**Point defects in crystals that contain zirconium: distance to the site's neighbours and change in volume per atom**

For 12 point defects in crystals that contain zirconium, the distance to the site's neighbours and change in volume per atom were calculated with PBE+D3(BJ) in VASP 6.6.1 and collected in the table below.

```
crystal     crystal structure                      defect  mean distance to neighbours (Å)  change in volume (%)
ZrMoS4                  P-6m2                      25% Nb                             2.48                 0.906
ZrTiSe2S2                P3m1                    12.5% As                             2.61                −1.383
ZrSn2S6                 P-3m1  Ti-doped, cell of 36 atoms                             2.46                −1.261
ZrHfTeS3                 P3m1                     3.7% As                             2.64                −0.187
ZrHfSe3S                 P3m1  As-doped, cell of 24 atoms                             2.66                −1.547
ZrBr3                P6_3/mcm  Hf-doped, cell of 24 atoms                             2.66                −0.186
ZrS2                CdI2 type  As-doped, cell of 27 atoms                             2.70                −1.207
Zr2HfS6                  C2/m                      25% Sb                             2.59                 1.456
ZrHfTi2S8                P2/m                    12.5% Cl                             2.61                −0.396
ZrSeS                    P3m1  As-doped, cell of 27 atoms                             2.69                −1.447
ZrHf2Se3S3               P3m1   Y-doped, cell of 36 atoms                             2.72                 0.221
ZrHfSnSe6                P3m1  Sc-doped, cell of 36 atoms                             2.69                −0.979
```

In these data, the change in volume per atom did not follow the distance to the site's neighbours in any recognisable way. Divided into the 5 crystals that contain selenium and the remaining ones, the table gave mean values of distance to the site's neighbours of 2.67 Å and 2.59 Å.